Logged here are 11 crystals of space group P2_1/c with their band gaps, computed at the LDA level using CP2K. Before these calculations, all structures were relaxed with r2SCAN+D3(BJ). Mean atomic masses are worked out from the formulae alone and are not part of the computed results.

| crystal | band gap (eV) | mean atomic mass (u) |
|---|---|---|
| VF4 | 0.2 | 25.4 |
| AsS | 1.5 | 53.5 |
| SnBr4 | 2.3 | 87.7 |
| ZnSi2H6 | 2.3 | 14.2 |
| HC2 | 2.4 | 8.3 |
| H8SeC9 | 2.5 | 10.8 |
| H8C9S | 2.6 | 8.2 |
| H8C9O | 2.8 | 7.3 |
| CaH6C2 | 3.0 | 7.8 |
| MgH6C2 | 3.6 | 6.0 |
| CdH6C2 | 3.7 | 15.8 |

Taken across the table, the crystals with the higher mean atomic mass mostly show the smaller band gap. It does not hold for CdH6C2 against H8C9S: mean atomic mass 15.8 u against 8.2 u, but band gap 3.7 eV against 2.6 eV, so the band gap of CdH6C2 is larger.